Calculated values of the outward shift of the neighbours, maximum shift of a host atom and defect formation energy are reported here for 11 point defects in crystals that contain silicon. All calculations were carried out in SevenNet at the SevenNet-l3i5 level.

\begin{tabular}{lrrrrr}
\hline
crystal & crystal structure & defect & mean outward shift of neighbours (Å) & max. shift of a host atom (Å) & defect formation energy (eV) \\
\hline
Si3N4 & P31c & Si-on-N antisite (site 2 of 4), cell of 28 atoms & 0.36 & 0.368 & 11.7 \\
YTaSi2O8 & I-4m2 & Si vacancy (site 2 of 2), cell of 35 atoms & -0.26 & 0.568 & 11.4 \\
TiSiN2O & Cc & Si vacancy, cell of 29 atoms & 0.38 & 1.270 & 9.2 \\
SiGe3O8 & P2 & O vacancy (site 2 of 4), cell of 23 atoms & -0.06 & 0.359 & 4.0 \\
MgSiO3 & C2/m & Mg-on-Si antisite, cell of 30 atoms & 0.32 & 0.482 & 3.8 \\
Si5Ge7N16 & P1 & N vacancy (site 14 of 16), cell of 27 atoms & -0.12 & 0.294 & 2.8 \\
Ti3PtSi4 & Pm & Ti vacancy (site 2 of 3), cell of 31 atoms & -0.06 & 0.104 & 2.3 \\
VCoSi & half-Heusler & V-on-Co antisite, cell of 24 atoms & 0.06 & 0.061 & 2.1 \\
Si3Ge7 & R3m & Ge vacancy (site 5 of 7), cell of 29 atoms & -0.40 & 0.462 & 1.4 \\
Si3Ge3N8 & P-6 & Si-on-Ge antisite, cell of 28 atoms & -0.08 & 0.089 & -2.4 \\
Mg2SiSnN4 & I-4 & Si-on-Sn antisite, cell of 32 atoms & -0.27 & 0.276 & -2.6 \\
\hline
\end{tabular}

Crystals with a higher defect formation energy tend to have a larger maximum shift of a host atom as well. One exception is given by the N vacancy in Si5Ge7N16, whose defect formation energy (2.8 eV) is higher than that of the Ge vacancy in Si3Ge7 (1.4 eV) while its maximum shift of a host atom (0.294 Å) is smaller than that of the Ge vacancy in Si3Ge7 (0.462 Å). A mean defect formation energy of 7.1 eV is found for the 4 crystals that contain oxygen, compared with 2.2 eV for the rest.